Using PET-OMAD-S+D3(BJ) in UPET 0.3.1, we calculated the bulk modulus, Young's modulus and transverse speed of sound of 14 crystals of space group Pm, and the results are collected in the table below.

| crystal | bulk modulus (GPa) | Young's modulus (GPa) | transverse speed of sound (km/s) |
|---|---|---|---|
| HfSi7C8 | 205 | 312.2 | 5.260 |
| Ta3SbO10 | 204 | 174.9 | 3.002 |
| Y2Sc4GaInN8 | 196 | 291.2 | 4.456 |
| Hf5GeN8 | 145 | 129.6 | 2.357 |
| SiGe4SnN8 | 143 | 182.7 | 3.660 |
| Ge5SnN8 | 133 | 161.4 | 3.353 |
| Ga4In4AsP7 | 74 | 91.9 | 2.723 |
| MgZn2CdS4 | 70 | 61.1 | 2.387 |
| Al3GaInAs5 | 69 | 85.1 | 2.678 |
| Al5Ga2In3As10 | 67 | 81.2 | 2.552 |
| Mg3Zn2Cd3S8 | 66 | 50.8 | 2.208 |
| Al3Ga2In5As10 | 64 | 75.1 | 2.354 |
| MgZn2CdSe4 | 58 | 52.0 | 1.947 |
| MgZn2CdTe4 | 47 | 45.9 | 1.775 |

Of all the crystals here, HfSi7C8 has the highest Young's modulus, at 312.2 GPa, and MgZn2CdTe4 the lowest Young's modulus, at 45.9 GPa. A higher Young's modulus tends to go with a higher transverse speed of sound in this table. The comparison of Hf5GeN8 with Al3GaInAs5 goes against the trend. With 129.6 GPa to 85.1 GPa, Hf5GeN8 has the higher Young's modulus, but with 2.357 km/s to 2.678 km/s, its transverse speed of sound is the lower of the two. Where only one element changes, going down a group of the periodic table, the Young's modulus drops each time (MgZn2CdS4 61.1 GPa, MgZn2CdSe4 52.0 GPa, MgZn2CdTe4 45.9 GPa).